**Computed values for crystals of space group P4/nmm: bulk modulus, c-axis product of resistivity and mean free path, basal-plane Drude plasma energy and elastic constant C44**

Calculations with PBEsol, performed in Quantum ESPRESSO, provide the bulk modulus, c-axis product of resistivity and mean free path, basal-plane Drude plasma energy and elastic constant C44 of 6 crystals of space group P4/nmm, which are shown in the table.

| crystal | bulk modulus (GPa) | c-axis product of resistivity and mean free path (×10⁻¹⁶ Ω m²) | basal-plane Drude plasma energy (eV) | C44 (GPa) |
|---|---|---|---|---|
| TiVC | 220.2 | 10.866 | 4.372 | 123.6 |
| TiVN | 244.8 | 17.624 | 5.290 | 130.2 |
| TiAu | 162.9 | 25.932 | 4.406 | 101.1 |
| TiCu | 149.3 | 13.859 | 4.644 | 97.0 |
| ZrAg | 122.2 | 15.458 | 4.700 | 78.2 |
| TiVAs | 132.3 | 21.954 | 3.419 | 68.5 |

A higher elastic constant C44 usually goes together with a higher bulk modulus in this table. The comparison of ZrAg with TiVAs runs against this pattern. Although ZrAg has a higher elastic constant C44 (78.2 GPa versus 68.5 GPa), its bulk modulus of 122.2 GPa is lower than that of TiVAs (132.3 GPa). Of all the entries, ZrAg shows the lowest bulk modulus and TiVN the highest, with values of 122.2 GPa and 244.8 GPa respectively. The mean bulk modulus is 199.1 GPa among the 3 crystals that contain vanadium and 144.8 GPa among those that do not.